Calculated Poisson's ratio, band gap, elastic constant C44 and maximum zone-centre phonon frequency without LO shift of crystals of space group R-3m

For 16 crystals of space group R-3m, the Poisson's ratio, band gap, elastic constant C44 and maximum zone-centre phonon frequency without LO shift were calculated with PBEsol in VASP. The results are given in the following table.

| crystal | Poisson's ratio | band gap (eV) | C44 (GPa) | max. phonon at Γ, no LO shift (cm⁻¹) |
|---|---|---|---|---|
| Si5PbN8 | 0.20 | 0.9 | 178.3 | 875 |
| LiAu3O2 | 0.45 | 0.9 | 8.1 | 729 |
| GaInCu2O4 | 0.36 | 0.5 | 22.4 | 724 |
| Ti2CO | 0.25 | 0.0 | 152.2 | 694 |
| NaCu3O2 | 0.46 | 1.3 | 5.9 | 663 |
| Cs2Ge2O3 | 0.20 | 0.9 | 10.6 | 622 |
| SrZrN2 | 0.21 | 0.2 | 107.8 | 586 |
| MgPbN2 | 0.23 | 0.2 | 80.0 | 503 |
| NaPt2S3 | 0.31 | 1.0 | 7.3 | 356 |
| K4CdP2 | 0.29 | 0.9 | 5.8 | 344 |
| Mg3ZnSe4 | 0.25 | 0.8 | 40.7 | 327 |
| Rb4HgP2 | 0.29 | 0.8 | 5.3 | 323 |
| CsYS2 | 0.25 | 2.0 | 27.2 | 268 |
| LiBiTe2 | 0.25 | 1.0 | 21.6 | 200 |
| RbLaSe2 | 0.26 | 2.2 | 20.4 | 164 |
| InBiTe2 | 0.25 | 0.0 | 41.2 | 104 |

Of the crystals in the table, Si5PbN8 has the highest elastic constant C44, at 178.3 GPa, and Rb4HgP2 has the lowest, at 5.3 GPa. In general, crystals with a higher Poisson's ratio have a lower elastic constant C44, although the relation is not strict. The tendency is not followed by Ti2CO and Cs2Ge2O3. Here Ti2CO has the higher Poisson's ratio, 0.25 compared with 0.20, while its elastic constant C44 of 152.2 GPa is higher than the value of 10.6 GPa for Cs2Ge2O3. Averaged over the 3 crystals that contain nitrogen, the elastic constant C44 is 122.0 GPa. For the others, the average is 28.4 GPa.

Band gaps from PBEsol are, as a rule, smaller than those measured.